The table lists electron affinity, band gap, ionisation energy and mean nearest-neighbour distance for 11 films with (110) faces, calculated with PBEsol+D3 in SIESTA.

<table>
<tr><th>crystal</th><th>crystal structure</th><th>film</th><th>electron affinity (eV)</th><th>band gap (eV)</th><th>ionisation energy (eV)</th><th>mean nearest-neighbour distance (Å)</th></tr>
<tr><td>RbI(110)</td><td>CsCl type</td><td>18.5 Å</td><td>1.5</td><td>3.31</td><td>4.761</td><td>3.755</td></tr>
<tr><td>RbCl(110)</td><td>CsCl type</td><td>13.7 Å</td><td>0.4</td><td>4.70</td><td>5.117</td><td>3.332</td></tr>
<tr><td>AlAs(110)</td><td>zinc blende</td><td>10.1 Å</td><td>4.6</td><td>0.69</td><td>5.254</td><td>2.450</td></tr>
<tr><td>GaCuSe2(110)</td><td>I-42d</td><td>5.9 Å</td><td>4.7</td><td>0.63</td><td>5.287</td><td>2.381</td></tr>
<tr><td>CdTe(110)</td><td>zinc blende</td><td>4.6 Å</td><td>3.2</td><td>2.19</td><td>5.362</td><td>2.758</td></tr>
<tr><td>Sn2IF3(110)</td><td>Cmcm</td><td>4.1 Å</td><td>2.8</td><td>2.90</td><td>5.690</td><td>2.319</td></tr>
<tr><td>Zn2CdO3(110)</td><td>Cmc2_1</td><td>10.1 Å</td><td>4.9</td><td>0.92</td><td>5.783</td><td>1.969</td></tr>
<tr><td>ZnO(110)</td><td>zinc blende</td><td>6.4 Å</td><td>4.3</td><td>1.60</td><td>5.894</td><td>1.906</td></tr>
<tr><td>ZnS(110)</td><td>zinc blende</td><td>7.7 Å</td><td>3.4</td><td>2.81</td><td>6.183</td><td>2.284</td></tr>
<tr><td>In2Ge2O7(110)</td><td>C2/m</td><td>16.0 Å</td><td>5.9</td><td>1.40</td><td>7.293</td><td>1.847</td></tr>
<tr><td>ZnF2(110)</td><td>rutile</td><td>6.8 Å</td><td>4.6</td><td>3.73</td><td>8.360</td><td>1.968</td></tr>
</table>

The band gap is largest for RbCl(110) (4.70 eV) and smallest for GaCuSe2(110) (0.63 eV). The table shows a tendency for the band gap to be smaller in crystals whose electron affinity is larger. Against the trend, ZnF2(110), although its electron affinity (4.6 eV) is larger than that of CdTe(110) (3.2 eV), has a band gap of 3.73 eV, which is larger than the 2.19 eV of CdTe(110). Among the 3 crystals that contain oxygen, the band gap averages 1.31 eV. The other crystals average 2.62 eV.